Crystals of space group I4_1/amd and their band gaps

I ran 6 crystals of space group I4_1/amd through VASP 6.6.1 at the PBE+D3(BJ) level. The table gives their band gaps. Before these runs, the structures were relaxed with a different method, PBEsol. The mean atomic mass column comes straight from the formula, not from the calculations.

| crystal | mean atomic mass (u) | band gap (eV) |
|---|---|---|
| CaLi4N2 | 14 | 1.4 |
| SrLi4N2 | 20 | 1.0 |
| BaLi4N2 | 28 | 0.8 |
| Li4PbN2 | 38 | 0.2 |
| CsSeO4 | 46 | 0.0 |
| CsTeO4 | 54 | 0.0 |

Look at CaLi4N2 1.4 eV, SrLi4N2 1.0 eV, BaLi4N2 0.8 eV. One element goes down its group, and the band gap goes down every time. If you sort by mean atomic mass, the band gap mostly drops as you go. A higher mean atomic mass tends to mean a smaller band gap.